### Calculated minimum optical phonon frequency and lattice parameter a for crystals of the NiAs type

All values in the table come from CHGNet 0.3.0 calculations in the chgnet package, and they cover the minimum optical phonon frequency and lattice parameter a of 12 crystals of the NiAs type.

| crystal | min. optical phonon at Γ (cm⁻¹) | a (Å) |
|---|---|---|
| SiC | 323.32 | 2.8424 |
| ZrN | 114.83 | 3.2029 |
| NbN | 114.12 | 3.0253 |
| CoSn | 87.18 | 3.9878 |
| RhSn | 65.55 | 3.9856 |
| CuSn | 63.61 | 4.2117 |
| RhBi | 45.62 | 4.1657 |
| IrSn | 31.48 | 4.0660 |
| PdBi | 26.18 | 4.3081 |
| PbTe | 17.42 | 4.5081 |
| PtBi | −53.60 | 4.3652 |
| FeS | −142.73 | 3.3159 |

On the whole, the minimum optical phonon frequency falls as the lattice parameter a rises in this table. CuSn doesn't follow this. Its lattice parameter a is larger than that of FeS (4.2117 Å against 3.3159 Å), yet its minimum optical phonon frequency, 63.61 cm⁻¹, is higher than the −142.73 cm⁻¹ of FeS. About the phonon table: frequencies shown with a minus sign are imaginary, so the structure they belong to is not stable as given.